**Band gap, mean nearest-neighbour distance and effective electron mass of crystals that contain oxygen**

Below are band gap, mean nearest-neighbour distance and effective electron mass for 21 crystals that contain oxygen. They come from calculations with rev-vdW-DF2, carried out in VASP.

```
crystal            band gap (eV)  mean nearest-neighbour distance (Å)  electron mass (mₑ)
MgGeO2 (Pm)                 2.03                                1.914                 0.4
Bi2BrClO2 (P4mm)            2.33                                2.600                 0.4
RuO4 (C2/c)                 2.33                                1.700                 2.4
ZrPbCO (P3m1)               0.29                                2.182                 0.6
Ge3Pb5O8 (Cm)               0.76                                2.109                 0.6
SnPb5O8 (P-1)               2.34                                2.153                 1.2
MgSnO2 (Aem2)               1.16                                2.063                 0.4
TlAgTeO3 (Iba2)             2.04                                2.086                 0.6
Ge3Sb2O9 (P6_3/m)           2.92                                1.797                 1.0
Ti2GePbO6 (P4mm)            1.47                                1.956                 1.1
LaNbPb2O6 (Pmm2)            1.81                                2.092                 0.4
SnO2 (CdI2 type)            1.67                                2.116                 0.3
Hg3SO6 (P3_121)             0.52                                1.807                 0.4
Tl4O3 (P2_1/m)              0.73                                2.382                 0.3
WSiP2O8 (Pm)                1.01                                1.661                 2.4
Ge2O3 (Cmcm)                2.29                                1.962                 0.8
MgO (rock salt)             4.76                                2.111                 0.4
Sn2H2O (C2/m)               0.36                                2.003                 0.7
GeSnO3 (C2/m)               0.78                                1.946                 0.4
CdH2O2 (P-3m1)              1.61                                1.249                 0.3
ScAlSb2O6 (Pmm2)            0.86                                1.949                 0.3
```

The largest mean nearest-neighbour distance in the table belongs to Bi2BrClO2 (2.600 Å), the smallest to CdH2O2 (1.249 Å). Sorting by effective electron mass does not bring the mean nearest-neighbour distances into any recognisable order. The calculations do not establish that each of these crystals can be made. Some of them are, for now, only on paper.